### Values of ionisation energy, electron affinity and minimum direct gap for films with (11-20) faces

Calculations with PBEsol+D3(BJ) in SIESTA 5.4.2 yield the ionisation energy, electron affinity and minimum direct gap of the 7 films with (11-20) faces in the table. All structures used here had previously been relaxed with r2SCAN.

| crystal | crystal structure | film | ionisation energy (eV) | electron affinity (eV) | minimum direct gap (eV) |
|---|---|---|---|---|---|
| MgSiO3(11-20) | R3c | 4.8 Å | 6.23 | 2.83 | 3.40 |
| KIO3(11-20) | R3m | 9.2 Å | 6.06 | 3.05 | 3.12 |
| Ge(11-20) | P6_3/mmc | 8.0 Å, H-capped | 4.54 | 2.96 | 1.86 |
| Cd4HgS5(11-20) | R3m | 8.3 Å | 5.79 | 4.18 | 1.61 |
| GaInS3(11-20) | R3c | 12.7 Å | 6.42 | 5.00 | 1.42 |
| InCdSbS(11-20) | R3m | 8.8 Å | 5.06 | 3.76 | 1.30 |
| AlIn2P2N(11-20) | P3m1 | 7.7 Å | 5.25 | 4.29 | 1.00 |

The electron affinity ranges from 2.83 eV for MgSiO3(11-20) to 5.00 eV for GaInS3(11-20). As a tendency, crystals whose minimum direct gap is larger have a smaller electron affinity.

An exception is KIO3(11-20): its minimum direct gap is larger than that of Ge(11-20) (3.12 eV against 1.86 eV), yet its electron affinity is larger (3.05 eV against 2.96 eV). Averaged over the 3 crystals that contain indium, the electron affinity is 4.35 eV, against 3.25 eV for the rest.